Exercise: outward shift of the neighbours, maximum shift of a host atom and gap between filled and empty levels for a set of point defects in crystals that contain nitrogen

The table below lists the outward shift of the neighbours, maximum shift of a host atom and gap between filled and empty levels of 11 point defects in crystals that contain nitrogen, all calculated with PBE in Quantum ESPRESSO.

```
crystal	crystal structure	defect	mean outward shift of neighbours (Å)	max. shift of a host atom (Å)	gap between filled and empty levels (eV)
AlN	P6_3/mmc	N vacancy, cell of 31 atoms	0.0	0.11	0.00
B4PN3	P-43m	P vacancy, cell of 63 atoms	-0.1	0.07	0.00
YScAlN3	P3m1	N vacancy (next to 3 Sc and 3 Y), cell of 23 atoms	0.0	0.07	0.00
Y2Sc2AlN5	Cm	N vacancy (next to 2 Al, 3 Sc and 1 Y), cell of 29 atoms	0.1	0.14	0.00
AlIn3N4	R3m	Al-on-In antisite (site 3 of 3), cell of 32 atoms	-0.2	0.23	0.11
Si5GeN8	Pm	N vacancy (site 1 of 8), cell of 27 atoms	-0.1	0.21	0.19
Si3N4	P31c	Si vacancy (site 1 of 2), cell of 27 atoms	0.5	1.07	0.60
InAlN2	P3m1	Al-on-In antisite, cell of 36 atoms	-0.2	0.22	1.04
YScIn2N4	R-3m	Y-on-Sc antisite, cell of 32 atoms	0.1	0.06	1.76
Si3Ge3N8	R-3m	Ge-on-Si antisite (4-fold site), cell of 28 atoms	0.1	0.08	1.85
GaAlN2	P3m1	Al-on-Ga antisite, cell of 36 atoms	-0.1	0.06	2.80
```

Setting the maximum shift of a host atom against the gap between filled and empty levels, we find no consistent pattern in these crystals.